### The mean nearest-neighbour distance, density and formation energy of crystals that contain strontium

For 10 crystals that contain strontium, the mean nearest-neighbour distance, density and formation energy come from calculations with MACE-MPA-0+D3(BJ) in MACE. The table collects them. The mean atomic mass column is not computed. It is fixed by the chemical formula.

```
crystal     structure  mean nearest-neighbour distance (Å)  density (g/cm³)  mean atomic mass (u)  formation energy (eV/atom)
BaSrTeO        P4/mmm                                3.083            4.949                  92.1                       −1.83
Sr2TiPbO6       Fm-3m                                2.155            6.419                  52.6                       −2.61
Sr3SO2          P-3m1                                2.682            4.510                  54.5                       −2.67
BaSrNb4O12       P2/m                                2.080            4.748                  43.8                       −2.93
Sr2TiSnO6        I4/m                                2.101            5.743                  43.8                       −2.95
BaSrZrSnO6       P4mm                                2.231            6.111                  53.1                       −2.96
Sr2ZrSnO6        C2/m                                2.163            5.799                  48.1                       −3.02
Sr2LaNbO6       Fm-3m                                2.242            5.205                  50.3                       −3.08
Ba3SrTa2O9      P-3m1                                2.192            7.074                  67.0                       −3.21
Sr2ZrHfO6        I4/m                                2.188            6.449                  54.1                       −3.56
```

In general, a higher mean atomic mass goes with a larger mean nearest-neighbour distance. An exception to the trend: Sr2ZrHfO6 has a higher mean atomic mass than Sr2LaNbO6 (54.1 u against 50.3 u), but a smaller mean nearest-neighbour distance (2.188 Å against 2.242 Å).